Using GPAW with PBE, we computed the mean nearest-neighbour distance and density of 16 crystals of space group Pmmn. The table summarizes the results. The mean atomic mass is not a calculated result but follows from the formula.

```json
[
  {"crystal": "Au3Bi", "mean atomic mass (u)": 199.97, "mean nearest-neighbour distance (Å)": 2.9371, "density (g/cm³)": 15.4},
  {"crystal": "InAu3", "mean atomic mass (u)": 176.43, "mean nearest-neighbour distance (Å)": 2.9619, "density (g/cm³)": 15.4},
  {"crystal": "TaNbN2", "mean atomic mass (u)": 75.47, "mean nearest-neighbour distance (Å)": 2.1957, "density (g/cm³)": 11.6},
  {"crystal": "Hf2SiC", "mean atomic mass (u)": 99.27, "mean nearest-neighbour distance (Å)": 2.3539, "density (g/cm³)": 10.4},
  {"crystal": "Ag3Sn", "mean atomic mass (u)": 110.58, "mean nearest-neighbour distance (Å)": 2.9807, "density (g/cm³)": 9.5},
  {"crystal": "TiNi2Ge", "mean atomic mass (u)": 59.47, "mean nearest-neighbour distance (Å)": 2.5038, "density (g/cm³)": 7.7},
  {"crystal": "RuB2", "mean atomic mass (u)": 40.90, "mean nearest-neighbour distance (Å)": 1.9372, "density (g/cm³)": 7.5},
  {"crystal": "CdPbTeS", "mean atomic mass (u)": 119.82, "mean nearest-neighbour distance (Å)": 2.8885, "density (g/cm³)": 7.2},
  {"crystal": "ZrHfSe4", "mean atomic mass (u)": 97.60, "mean nearest-neighbour distance (Å)": 2.6855, "density (g/cm³)": 6.7},
  {"crystal": "ZrTiGe2", "mean atomic mass (u)": 71.09, "mean nearest-neighbour distance (Å)": 2.6726, "density (g/cm³)": 6.6},
  {"crystal": "TiNbSiGe", "mean atomic mass (u)": 60.37, "mean nearest-neighbour distance (Å)": 2.5841, "density (g/cm³)": 6.3},
  {"crystal": "NaCoO2", "mean atomic mass (u)": 28.48, "mean nearest-neighbour distance (Å)": 1.9959, "density (g/cm³)": 4.4},
  {"crystal": "CsNa2BO3", "mean atomic mass (u)": 33.96, "mean nearest-neighbour distance (Å)": 1.9106, "density (g/cm³)": 3.8},
  {"crystal": "CaMgF4", "mean atomic mass (u)": 23.40, "mean nearest-neighbour distance (Å)": 2.1635, "density (g/cm³)": 3.2},
  {"crystal": "BaLi2Si", "mean atomic mass (u)": 44.82, "mean nearest-neighbour distance (Å)": 2.8702, "density (g/cm³)": 3.0},
  {"crystal": "V2S5", "mean atomic mass (u)": 37.45, "mean nearest-neighbour distance (Å)": 2.1456, "density (g/cm³)": 2.2}
]
```

Broadly, a higher density goes with a higher mean atomic mass in this set. Despite a density of 11.6 g/cm³, higher than the 7.2 g/cm³ of CdPbTeS, TaNbN2 has a mean atomic mass of 75.47 u, which is lower than the 119.82 u of CdPbTeS. CdPbTeS is the less dense of the two even though its atoms are heavier. The reason is that they take up more room, 27.62 Å³ per atom against 10.76 Å³ for TaNbN2. TiNi2Ge is another exception: its density of 7.7 g/cm³ is higher than the 6.7 g/cm³ of ZrHfSe4, yet its mean atomic mass of 59.47 u is lower than the 97.60 u of ZrHfSe4. Although the atoms of ZrHfSe4 are heavier than those of TiNi2Ge, ZrHfSe4 is less dense, because each atom occupies more volume: 24.07 Å³ against 12.78 Å³.